Results for crystals that contain nitrogen: density, volume per atom and band gap

The table gives density, volume per atom and band gap of 9 crystals that contain nitrogen. These are calculated values, obtained with PBE in Quantum ESPRESSO 7.5. The mean atomic mass is not a calculated result. It follows from the formula.

\begin{tabular}{lrrrrr}
\hline
crystal & structure & mean atomic mass (u) & density (g/cm³) & volume per atom (Å³) & band gap (eV) \\
\hline
Ta3NbV2N6 & P3 & 68.5 & 10.43 & 10.898 & 0.00 \\
Nb2WCN2 & P-6m2 & 68.3 & 10.40 & 10.904 & 0.00 \\
Lu2ScInN4 & R3m & 70.7 & 9.21 & 12.747 & 0.95 \\
ZrTi3Nb2N6 & P3m1 & 42.1 & 6.70 & 10.431 & 0.00 \\
GaIn4N5 & R3m & 59.9 & 6.56 & 15.155 & 0.00 \\
YAlIn2N4 & I-42m & 50.2 & 5.58 & 14.945 & 1.10 \\
ScGa2InN4 & P-42m & 44.4 & 5.48 & 13.445 & 1.66 \\
Al5Ga3N8 & P-4 & 28.5 & 4.27 & 11.084 & 2.98 \\
AlB2N3 & Cm & 15.1 & 2.84 & 8.827 & 2.77 \\
\hline
\end{tabular}

The 3 crystals that contain aluminium have a mean band gap of 2.28 eV. The others average 0.43 eV. The trend is negative. Crystals whose band gap is larger usually show a lower density. Lu2ScInN4 and GaIn4N5 go against this. Lu2ScInN4 has the larger band gap (0.95 eV against 0.00 eV), yet its density is higher: 9.21 g/cm³ against 6.56 g/cm³.

Expect the PBE band gaps to be smaller than measured gaps, as is usual for this method. Volumes from PBE usually come out slightly above measured values, and densities slightly below. These calculations do not show whether all of these crystals can be made. Some exist only on paper.